# Calculated elastic constant C11 and transverse speed of sound of crystals that contain nitrogen

The following table brings together 10 crystals that contain nitrogen, with elastic constant C11 and transverse speed of sound for each, as calculated with PBEsol in the unnamed program.

```
crystal,C11 (GPa),transverse speed of sound (km/s)
AcN (wurtzite),110.92,1.4
ThNCl (P4/nmm),188.30,2.4
LiScNCl (R3m),191.95,3.6
Ti3N (P6_322),264.65,4.0
Al3GaIn2N6 (P3m1),286.75,4.0
Ta2MoN3 (P-6),474.86,3.3
CdWN2 (P6_3/mmc),475.93,2.5
Mn4N (Pm-3m),493.56,4.5
ZrTiNb2N4 (P4mm),534.72,4.7
Nb2Mo3N5 (P-6m2),633.44,4.8
```

The transverse speed of sound spans a range from 1.4 km/s for AcN up to 4.8 km/s for Nb2Mo3N5. Broadly speaking, a higher transverse speed of sound goes hand in hand with a higher elastic constant C11 in this table. The comparison between Ti3N and CdWN2 breaks the pattern. The transverse speed of sound is 4.0 km/s for Ti3N and 2.5 km/s for CdWN2, but the elastic constant C11 of Ti3N, 264.65 GPa, is lower than the 475.93 GPa found for CdWN2.